### Results for crystals of space group C2: longitudinal speed of sound and formation energy

We calculate the longitudinal speed of sound and formation energy of 13 crystals of space group C2 with SevenNet-l3i5 in SevenNet, and the table below gives the results. We take the mean atomic mass from the formula, not from the calculations.

```
crystal	longitudinal speed of sound (km/s)	mean atomic mass (u)	formation energy (eV/atom)
GeC3O8	7.0	20	-1.0089
ScAlSi2O7	8.8	22	-2.9894
LiAl4Cu3O8	6.0	27	-2.1068
Al3BiAs2O12	3.6	35	-1.8061
LuScSi2O7	7.1	35	-3.2199
LuYSi2O7	6.7	39	-3.2511
NaLiTaNbO6	4.4	40	-2.5262
Sc4Se2SO3	5.7	42	-2.3984
YScTa2O8	5.6	52	-3.1806
HfSi5Ge6	4.7	63	0.1381
HfNbCN	6.4	74	-1.1240
MgZnHg2Se4	3.3	101	-0.5697
In2CdTe2Se2	2.7	108	-0.4872
```

In2CdTe2Se2 gives the lowest longitudinal speed of sound we find in this table, 2.7 km/s, while ScAlSi2O7 gives the highest longitudinal speed of sound, 8.8 km/s. We see mean atomic mass and longitudinal speed of sound move in opposite directions in most rows: a crystal with a higher mean atomic mass usually has a lower longitudinal speed of sound. HfNbCN and Al3BiAs2O12 go against this tendency. The mean atomic mass of HfNbCN is higher (74 u against 35 u), yet its longitudinal speed of sound is higher (6.4 km/s against 3.6 km/s). Averaged over the 3 crystals that contain selenium, the longitudinal speed of sound is 3.9 km/s, against 6.0 km/s for the remaining crystals.